Calculated density, maximum atomic spin moment and volume per atom of crystals that contain nickel

Listed below are the density, maximum atomic spin moment and volume per atom of 7 crystals that contain nickel. All values were obtained from PBE calculations in Quantum ESPRESSO.

| crystal | structure | density (g/cm³) | max. spin moment of an atom (μB) | volume per atom (Å³) |
|---|---|---|---|---|
| Ni5Pd3 | I4/mmm | 10.0 | 0.855 | 12.7 |
| ZrNi5 | F-43m | 8.5 | 0.302 | 12.6 |
| MnNiP | P-62m | 7.0 | 2.342 | 11.4 |
| Mn2CoNi | P2/m | 8.3 | 2.119 | 11.4 |
| FeNi | WC type | 8.4 | 2.556 | 11.3 |
| CoNi2Cu | P-6m2 | 9.0 | 1.805 | 11.1 |
| LiNiF4 | Cmmm | 3.6 | 0.769 | 10.8 |

No clear relation between the density and the maximum atomic spin moment is apparent in this table. FeNi has the largest maximum atomic spin moment of all entries, 2.556 μB, while ZrNi5 has the smallest maximum atomic spin moment, 0.302 μB.